# Calculated mean nearest-neighbour distance and surface energy for films with (10-10) faces

We calculated the mean nearest-neighbour distance and surface energy of 17 films with (10-10) faces with PBEsol in GPAW, and the table collects the results.

```
crystal,crystal structure,film,mean nearest-neighbour distance (Å),surface energy (J/m²)
ZrSiC2(10-10),P6_3mc,5.7 Å,1.9029,1.4
TaSiC2(10-10),P6_3mc,13.9 Å,1.9252,1.7
MoN(10-10),NiAs type,7.5 Å,2.1065,1.7
MgZnSe2(10-10),P6_3mc,10.6 Å,2.4290,0.5
ZnCu5(10-10),P-3m1,4.4 Å,2.4495,1.6
Cu(10-10),hcp,6.6 Å,2.4693,1.7
PtTe2(10-10),CdI2 type,14.0 Å,2.6490,0.7
PtSn(10-10),NiAs type,10.7 Å,2.6989,1.1
AuPt(10-10),R-3m,6.5 Å,2.7252,1.6
RbZnBr3(10-10),P6_3/mmc,6.4 Å,2.7515,0.1
Li2Mg3Au(10-10),P-3m1,12.0 Å,2.7664,0.9
PdBi(10-10),NiAs type,14.7 Å,2.7952,0.8
AlGa(10-10),R-3m,6.7 Å,2.7989,0.8
Al(10-10),hcp,9.8 Å,2.8083,1.0
GeTe(10-10),NiAs type,14.7 Å,2.8489,0.3
KAgBr2(10-10),P-3m1,11.0 Å,2.8965,0.1
In(10-10),P6_3/mmc,11.4 Å,3.2449,0.4
```

Crystals with a higher surface energy mostly have a smaller mean nearest-neighbour distance. AuPt(10-10) and MgZnSe2(10-10) go against this tendency: AuPt(10-10) has the higher surface energy (1.6 J/m² against 0.5 J/m²), yet its mean nearest-neighbour distance, 2.7252 Å, is larger than that of MgZnSe2(10-10), 2.4290 Å. Cu(10-10) and ZrSiC2(10-10) form a further exception: Cu(10-10) has the higher surface energy (1.7 J/m² against 1.4 J/m²), yet its mean nearest-neighbour distance of 2.4693 Å is larger than the 1.9029 Å of ZrSiC2(10-10). The largest mean nearest-neighbour distance belongs to In(10-10), at 3.2449 Å. The smallest belongs to ZrSiC2(10-10), at 1.9029 Å.